### Computed mean nearest-neighbour distance, ionisation energy and band gap for films that contain sodium

For 13 films that contain sodium, we calculated the mean nearest-neighbour distance, ionisation energy and band gap with PBE, using GPAW, and the results are collected in the table below.

```
crystal         crystal structure                     film  mean nearest-neighbour distance (Å)  ionisation energy (eV)  band gap (eV)
Na3I2Cl(11-20)              P-3m1                    6.6 Å                               2.9847                    5.55          3.085
KNaTe(001)                   Pnma                    9.4 Å                               3.1722                    3.48          1.803
NaAuTe(11-20)            P6_3/mmc                    9.4 Å                               2.7809                    5.15          1.958
Na3PSe4(100)              P-42_1c                   18.4 Å                               2.5170                    5.36          1.290
Na2S(110)            antifluorite                   13.9 Å                               2.7928                    4.57          2.235
NaMgAs(001)                P4/nmm                   14.4 Å                               2.8486                    3.00          0.996
KNaCl2(110)                     –    8 Å, K at the surface                               2.8459                    5.59          4.357
Na3P(0001)               P6_3/mmc                    8.8 Å                               2.9079                    2.67          0.497
NaVO3(001)                   C2/c                    8.4 Å                               1.8228                    6.55          2.925
NaSrP(10-10)                P-62m                   20.0 Å                               2.9750                    2.69          0.619
Na3Ag2Cl5(100)               C2/m                   11.5 Å                               2.6354                    6.78          2.350
Na2HgO2(100)               I4/mmm                    3.5 Å                               2.0641                    3.11          1.650
Na2Li4Te3(111)                  –  11 Å, Na at the surface                               2.8494                    2.77          1.651
```

The values of the ionisation energy span from 2.67 eV, found for Na3P(0001), to 6.78 eV, found for Na3Ag2Cl5(100). The band gap and the ionisation energy largely move together, so a larger band gap mostly comes with a higher ionisation energy. An exception is KNaTe(001): its band gap is larger than that of Na3PSe4(100) (1.803 eV against 1.290 eV), yet its ionisation energy is lower (3.48 eV against 5.36 eV). For the 3 crystals that contain chlorine, the mean ionisation energy comes to 5.97 eV, against 3.94 eV for all others.